## Point defects in crystals that contain aluminium: calculated distance to the site's neighbours and change in volume per atom

The following table reports calculated distance to the site's neighbours and change in volume per atom for 15 point defects in crystals that contain aluminium, obtained with GFN1-xTB in tblite.

| crystal | crystal structure | defect | mean distance to neighbours (Å) | change in volume (%) |
|---|---|---|---|---|
| Al3BAs2P2 | P3m1 | Pb-doped, cell of 32 atoms | 2.589 | 5.31 |
| Al3AsP2 | C222 | 12.5% Se | 2.513 | 3.37 |
| GaAlP2 | Pmn2_1 | 25% Cd, +1.5% biaxial strain in the (001) plane | 2.670 | 3.04 |
| AlGaIn3P5 | R3m | 16.7% Pb | 2.712 | 1.75 |
| Al7As4P3 | C2 | Zn-doped, cell of 28 atoms | 2.554 | 1.05 |
| Al4GaP5 | Imm2 | Ge-doped, cell of 30 atoms | 2.516 | 1.05 |
| AlGa5As6 | P3m1 | Ge-doped, cell of 36 atoms | 2.533 | 1.01 |
| Al4AsP3 | Pm | 6.25% Zn | 2.553 | 0.95 |
| Al2GaP3 | Cm | 25% Zn | 2.528 | 0.63 |
| AlGaAsP | P3m1 | In-doped, cell of 32 atoms | 2.618 | 0.53 |
| Al5B2As5P2 | R3m | In-doped, cell of 42 atoms | 2.599 | 0.53 |
| Ga3AlAs4 | Pmm2 | 8.33% Si | 2.369 | 0.42 |
| Al2Ga2SbAs3 | Amm2 | Zn-doped, cell of 48 atoms | 2.591 | 0.40 |
| AlGa2As3 | Imm2 | In-doped, cell of 30 atoms | 2.668 | 0.06 |
| AlInP2 | R3m | Sn-doped, cell of 28 atoms | 2.545 | −0.90 |

No systematic correlation between the distance to the site's neighbours and the change in volume per atom is apparent in these data. Values of the distance to the site's neighbours span the interval between 2.369 Å, found for Ga3AlAs4 with 8.33% Si, and 2.712 Å, found for AlGaIn3P5 with 16.7% Pb. A comparison of GaAlP2 with 25% Cd and In-doped AlGa2As3 reveals a clear difference in change in volume per atom (3.04 % and 0.06 %) despite nearly equal values of the distance to the site's neighbours (2.670 Å and 2.668 Å).